### Table of density and volume per atom for crystals with the fcc structure

Each row is one of 11 crystals with the fcc structure. The columns give the density and volume per atom. These were calculated in VASP 6.6.1 with BLYP.

```
crystal  density (g/cm³)  volume per atom (Å³)
Pd                  10.8                 16.37
Mg                   1.7                 23.61
Be                   1.9                  7.90
Ta                  15.4                 19.49
As                   5.8                 21.51
Bi                  10.0                 34.68
La                   5.8                 40.03
Zr                   6.3                 24.06
Mo                   9.5                 16.73
Pt                  19.4                 16.73
Sc                   3.0                 24.99
```

There is no clear link between the density and the volume per atom here. Density equals mean atomic mass over volume per atom. If the mass is in u and the volume in Å³, the ratio times 1.6605 gives g/cm³. The largest value of the volume per atom is 40.03 Å³, for La. The smallest is 7.90 Å³, for Be.